This screening covered 7 crystals of space group Pm-3m that contain phosphorus. Their lattice parameters a were computed with r2SCAN in GPAW and are collected in the table. The mean atomic mass is not a calculated result. It follows directly from the chemical formula.

```
crystal  mean atomic mass (u)  a (Å)
Al4AsP3                  34.5   5.11
Al4As3P                  45.5   5.21
YP6                      39.2   5.64
Y3InP4                   63.2   5.66
Y3TlP4                   74.4   5.70
CaP6                     32.3   5.78
SrP6                     39.1   5.83
```

No clear relation between mean atomic mass and lattice parameter a shows up in this table. SrP6 has the largest lattice parameter a in the set, at 5.83 Å, while the smallest lattice parameter a belongs to Al4AsP3, at 5.11 Å.